Computed mean nearest-neighbour distance, surface energy and band gap for films that contain indium

The table lists mean nearest-neighbour distance, surface energy and band gap for 6 films that contain indium, all calculated with PBEsol+D3(BJ) in SIESTA 5.4.2.

```
crystal	crystal structure	film	mean nearest-neighbour distance (Å)	surface energy (J/m²)	band gap (eV)
In2PBr(100)	Pmn2_1	8.3 Å	2.61	0.39	0.298
In2S3(11-20)	R-3c	13.1 Å	2.53	0.87	0.423
In3SbP2(010)	Imm2	12.9 Å	2.58	0.95	0.590
AlIn2Sb3(100)	I-4m2	9.2 Å	2.74	0.74	0.695
AlInP2(11-20)	R3m	8.1 Å	2.40	1.05	1.334
In2O3(0001)	R-3c	9.6 Å	2.10	1.59	1.474
```

The band gap is largest for In2O3(0001) (1.474 eV) and smallest for In2PBr(100) (0.298 eV). On the whole, the crystals with a larger band gap are also those with a higher surface energy, with some exceptions. Against the trend, the surface energy of AlIn2Sb3(100) (0.74 J/m²) is lower than that of In2S3(11-20) (0.87 J/m²), even though the band gap of AlIn2Sb3(100) is larger, 0.695 eV against 0.423 eV.